A table of distance to the site's neighbours and change in volume per atom for phosphorus-doped crystals

We calculated the distance to the site's neighbours and change in volume per atom of 11 phosphorus-doped crystals with MACE-MPA-0+D3(BJ), using MACE, and collect the results here.

| crystal | crystal structure | defect | mean distance to neighbours (Å) | change in volume (%) |
|---|---|---|---|---|
| Si5SnC6 | P3m1 | P-doped, cell of 36 atoms | 1.827 | -0.4 |
| MgTiO3 | C2/m | P-doped, cell of 30 atoms | 2.161 | 2.3 |
| Na3SbO3 | I-43m | P-doped, cell of 28 atoms | 2.338 | 5.4 |
| GaInSeS | P-6m2 | P-doped, cell of 32 atoms | 2.341 | -0.3 |
| ZrO2 | I4_1/amd | P-doped, cell of 30 atoms | 2.462 | 2.0 |
| In2SeS | R3m | P-doped, cell of 32 atoms | 2.510 | -0.3 |
| InTe | P6_3/mmc | P-doped, cell of 32 atoms | 2.529 | -1.0 |
| TaAs | I4_1md | P-doped, cell of 36 atoms | 2.538 | -0.6 |
| Sn3Se2S4 | P-3m1 | P-doped, cell of 36 atoms | 2.550 | -0.6 |
| ZrHfSe4 | P-3m1 | P-doped, cell of 36 atoms | 2.557 | -0.4 |
| Bi2Te3 | R-3m | P-doped, cell of 35 atoms | 2.757 | -1.2 |

- The distance to the site's neighbours is largest for P-doped Bi2Te3, with 2.757 Å, and smallest for P-doped Si5SnC6, with 1.827 Å.
- In general, crystals with a larger distance to the site's neighbours have a smaller change in volume per atom, although the relation is only approximate.
- The trend does not hold for P-doped ZrO2 and P-doped Si5SnC6. With 2.462 Å against 1.827 Å, P-doped ZrO2 has the larger distance to the site's neighbours, and still its change in volume per atom, at 2.0 %, is larger than that of P-doped Si5SnC6, at -0.4 %.
- The crystals P-doped Na3SbO3 and P-doped GaInSeS have nearly the same distance to the site's neighbours, 2.338 Å and 2.341 Å, but clearly different values of change in volume per atom, 5.4 % and -0.3 %.